We calculate the lattice parameters a of 13 crystals with the spinel structure with PET-OMat-S+D3(BJ), using UPET, and collect the results in the table below. The formula alone fixes the mean atomic mass, so this column does not come from the calculations.

```
crystal    a (Å)  mean atomic mass (u)
Mg2GeO4   8.2854                 26.46
ZnRh2O4   8.5583                 47.89
ZnAl2O4   8.1244                 26.19
Y2ZnS4   10.8935                 53.06
Y2MgS4   11.0442                 47.19
Mg2SiO4   8.0873                 20.10
CdRh2O4   8.8301                 54.60
Lu2MnS4  10.7809                 76.16
CoRh2O4   8.5354                 46.96
HfGe2N4   8.5689                 54.25
Lu2CdS4  10.9937                 84.37
Mg2TiO4   8.3993                 22.92
ZnAl2S4   9.9688                 35.37
```

You can see a tendency for the mean atomic mass to be higher where the lattice parameter a is larger. Y2MgS4 and CdRh2O4 go against the tendency. The lattice parameter a of Y2MgS4 is larger (11.0442 Å, compared with 8.8301 Å), and still its mean atomic mass is lower: 47.19 u compared with 54.60 u. ZnAl2S4 likewise departs from the pattern when you set it beside ZnRh2O4. Its lattice parameter a is larger (9.9688 Å versus 8.5583 Å), but its mean atomic mass is lower, with 35.37 u against 47.89 u. Compare Y2ZnS4 with Lu2CdS4. Their lattice parameters a almost match, at 10.8935 Å and 10.9937 Å, while their mean atomic masses differ clearly, at 53.06 u and 84.37 u. Of all entries, Y2MgS4 shows the largest lattice parameter a (11.0442 Å) and Mg2SiO4 the smallest (8.0873 Å).